The volume per atom and minimum direct gap given below for 6 crystals of space group Pmmm come from calculations with revTPSS in VASP. Calculations of this kind do not show whether all of these crystals can be made, and some of them exist only on paper.

```
crystal	volume per atom (Å³)	minimum direct gap (eV)
HfSi2GeO8	9.6	1.8
CsCdI2Cl	38.0	1.9
CsGeI2Cl	38.1	2.1
CsSnI2Cl	42.8	1.8
CsPbI2Cl	44.4	2.6
RbPbI2Br	45.3	2.4
```

The volume per atom tends to follow the minimum direct gap, being larger for most crystals whose minimum direct gap is larger. CsCdI2Cl and CsSnI2Cl run against this tendency. Although the minimum direct gap of CsCdI2Cl is larger, 1.9 eV as against 1.8 eV, its volume per atom (38.0 Å³) is smaller than that of CsSnI2Cl (42.8 Å³).